# Computed band gap, longitudinal speed of sound, lattice parameter c and density for crystals of space group P-4m2

The table below lists the band gap, longitudinal speed of sound, lattice parameter c and density of 6 crystals of space group P-4m2, all calculated with rev-vdW-DF2 in CP2K 2026.2.

```
crystal  band gap (eV)  longitudinal speed of sound (km/s)  c (Å)  density (g/cm³)
SiC3             1.521                              13.820  4.099              3.3
Zn2SeS           1.325                               4.729  5.569              4.6
Cd2SeS           0.575                               3.747  6.054              5.0
GeC3             1.485                              10.329  4.255              5.2
SnC3             0.422                               7.319  4.659              6.1
Hg2SeS           0.000                               2.926  6.132              7.4
```

- SiC3 has the highest longitudinal speed of sound in the table, at 13.820 km/s, and Hg2SeS has the lowest longitudinal speed of sound, at 2.926 km/s.
- Here the order by longitudinal speed of sound is the order by lattice parameter c turned around, entry for entry.
- In the series Zn2SeS 4.729 km/s, Cd2SeS 3.747 km/s, Hg2SeS 2.926 km/s, where only one element changes down its group, the longitudinal speed of sound decreases step by step.
- Of the crystals listed, 3 contain sulfur. Their longitudinal speed of sound averages 3.801 km/s, against 10.489 km/s for the remaining ones.